Films with (010) faces: calculated work function, density of states near the Fermi level and maximum atomic spin moment

The following table gathers calculated values of the work function, density of states near the Fermi level and maximum atomic spin moment for 7 films with (010) faces. All of them come from vdW-DF-cx calculations carried out in SIESTA. Before these calculations, all structures were relaxed with PBEsol.

```
crystal         crystal structure                     film  work function (eV)  DOS within 0.2 eV of the Fermi level (states/eV per atom)  max. spin moment of an atom (μB)
Fe5CoNi2(010)                Cmm2                    3.8 Å                4.68                                                        1.2                             2.891
Nb5Mn3Fe2(010)                  –  11 Å, Fe at the surface                4.03                                                        1.0                             1.385
FeNiB(010)                   Ima2                    5.0 Å                3.75                                                        0.9                             2.787
CoNiRu(010)                  Pmm2                    5.3 Å                4.67                                                        1.6                             1.508
NbMn(010)                       –  11 Å, Mn at the surface                4.22                                                        1.1                             1.577
Co2CuAg(010)                   Cm                    5.2 Å                4.22                                                        1.0                             1.789
Nb5Mn3Cr2(010)                  –  11 Å, Cr at the surface                4.33                                                        1.1                             1.477
```

The maximum atomic spin moment does not follow the work function in any recognisable way across this set. For the 3 crystals that contain nickel, the maximum atomic spin moment averages 2.395 μB. The other crystals in the table average 1.557 μB. The maximum atomic spin moment spans a range from 1.385 μB for Nb5Mn3Fe2(010) to 2.891 μB for Fe5CoNi2(010).